The table below lists volume per atom and band gap for 9 crystals of space group Amm2, all calculated with AM05 in SIESTA.

| crystal | volume per atom (Å³) | band gap (eV) |
|---|---|---|
| TaNbN2 | 10.5 | 0.00 |
| CaTiO3 | 11.5 | 2.16 |
| SrTiO3 | 11.9 | 1.85 |
| BaTiO3 | 12.9 | 2.14 |
| BaHf2PbO6 | 14.3 | 3.57 |
| TiInBi2O6 | 14.6 | 0.00 |
| Cu2BrCl | 17.5 | 0.29 |
| Al3InP4 | 21.9 | 1.35 |
| Cd4SeS3 | 25.5 | 1.01 |

For these crystals, knowing the band gap tells you little about the volume per atom. Of all entries, Cd4SeS3 shows the largest volume per atom, 25.5 Å³, and TaNbN2 the smallest, 10.5 Å³.